# The net spin moments per atom of crystals of four elements

For 12 crystals of four elements, the table gives the net spin moments per atom as r2SCAN calculations in VASP 6.6.1 yield them. The crystal structures rest on a relaxation with PBE, carried out before the present calculations. The mean atomic mass in the table follows from the formula and not from the calculations.

| crystal | structure | mean atomic mass (u) | net moment per atom (μB) |
|---|---|---|---|
| TiMnCd2O6 | P4/mmm | 42.36 | 0.31 |
| HfFe2PbO6 | R32 | 59.34 | 1.00 |
| KNaCo4Se4 | C2/m | 61.37 | 0.86 |
| MgVPBr | P4/mmm | 46.53 | 0.00 |
| Zr2TiNbO8 | P-4m2 | 37.60 | 0.04 |
| V2WMoO8 | P1 | 42.47 | 0.50 |
| Mn2Rh2Bi3Sb | Pm | 133.05 | 0.00 |
| TaNb2VSe8 | Cmmm | 87.46 | 0.25 |
| TiV2CrO8 | C2/m | 27.48 | 0.33 |
| ZrHf2MoO8 | P2 | 56.01 | 0.17 |
| InFeBi2O6 | R3 | 68.46 | 0.50 |
| ScFeBi2O6 | R3 | 61.48 | 0.50 |

The 3 crystals that contain iron have a mean net spin moment per atom of 0.67 μB, the others one of 0.27 μB. Knowing the net spin moment per atom of a crystal here tells little about its mean atomic mass.